**Results for crystals that contain nitrogen: minimum optical phonon frequency, elastic constant C44 and Poisson's ratio**

For 14 crystals that contain nitrogen, the minimum optical phonon frequency, elastic constant C44 and Poisson's ratio were computed at the PET-MAD-S 1.6 level with UPET 0.3.1. The table gives the results.

```
crystal   structure  min. optical phonon at Γ (cm⁻¹)  C44 (GPa)  Poisson's ratio
TiMoN2         P3m1                            125.8          3           0.4321
SrHgN      P4_2/mmc                             53.2         17           0.2988
Pb2BrN         R-3m                             52.2         29           0.3342
ScIn5N6        P31m                             94.5         49           0.3275
ScGaN2         P3m1                            150.2         59           0.3240
Ti5SiN8        R-3m                             25.5         82           0.3051
ZrTiN2       P4/mmm                            196.7        110           0.2520
Hf3CdN4       Pm-3m                            112.0        120           0.2494
HfSi5N8         I-4                             98.4        138           0.3263
Sc5AlN6        P31m                            203.0        141           0.3034
Hf3Si3N8       R-3m                            −80.2        144           0.2406
Sc5InN6      P4/mmm                            108.6        155           0.1948
Nb2VCN2        P3m1                            157.2        164           0.2067
TaW2CN2       P-6m2                            109.4        170           0.2553
```

Sorting the crystals by minimum optical phonon frequency gives no recognizable pattern in the elastic constant C44. The minimum optical phonon frequency spans from −80.2 cm⁻¹ for Hf3Si3N8 to 203.0 cm⁻¹ for Sc5AlN6. The 3 crystals that contain silicon have a mean minimum optical phonon frequency of 14.6 cm⁻¹, the others one of 123.9 cm⁻¹. In the phonon table, imaginary frequencies are written as negative numbers. Their presence means that this form of the structure is not stable.